The following table collects the calculated outward shift of the neighbours and density of states near the Fermi level of 13 point defects in crystals that contain lanthanum. The calculations were carried out in the unnamed plane-wave code at the PBEsol level.

| crystal | crystal structure | defect | mean outward shift of neighbours (Å) | DOS within 0.4 eV of the Fermi level (states/eV per atom) |
|---|---|---|---|---|
| LaYZn5Pd5 | P3m1 | Zn-on-Pd antisite (next to 3 La, 3 Pd and 6 Zn), cell of 36 atoms | -0.01 | 0.43 |
| LaScPd6 | P4/mmm | Sc-on-Pd antisite (next to 8 Pd and 4 Sc), cell of 32 atoms | 0.03 | 0.23 |
| Th3LaZn2 | Fmm2 | La vacancy, cell of 23 atoms | -0.04 | 1.22 |
| LaInCu2 | Heusler | La vacancy, cell of 31 atoms | -0.77 | 0.52 |
| LaSn3 | Cu3Au type | La vacancy, cell of 31 atoms | -0.14 | 0.51 |
| LaRu4P12 | Im-3 | Ru-on-P antisite, cell of 34 atoms | 0.03 | 0.28 |
| LaCrAsS | P4/nmm | Cr-on-As antisite, cell of 32 atoms | -0.25 | 0.38 |
| LaMnSi2 | Cmcm | Si vacancy (3-fold site), cell of 31 atoms | 0.03 | 0.58 |
| La3Co4Sn13 | Pm-3n | Sn-on-Co antisite, cell of 40 atoms | 0.27 | 0.45 |
| LaNdTe6 | – | Te vacancy (next to 2 Nd and 4 Te), sheet, cell of 31 atoms | 0.04 | 0.93 |
| LaGa3Cu | I4mm | La vacancy, cell of 24 atoms | -0.03 | 0.38 |
| LaRhGe3 | Fmm2 | Ge-on-Rh antisite, +1.2% biaxial strain in the (110) plane, cell of 25 atoms | 0.13 | 0.35 |
| LaGa3Pd2 | P6/mmm | Ga-on-Pd antisite, cell of 36 atoms | 0.05 | 0.38 |

A relation between the density of states near the Fermi level and the outward shift of the neighbours is not apparent from these data. With almost equal density of states near the Fermi level, at 0.52 states/eV per atom for the La vacancy in LaInCu2 and 0.51 states/eV per atom for the La vacancy in LaSn3, the two crystals differ distinctly in outward shift of the neighbours, at -0.77 Å and -0.14 Å respectively.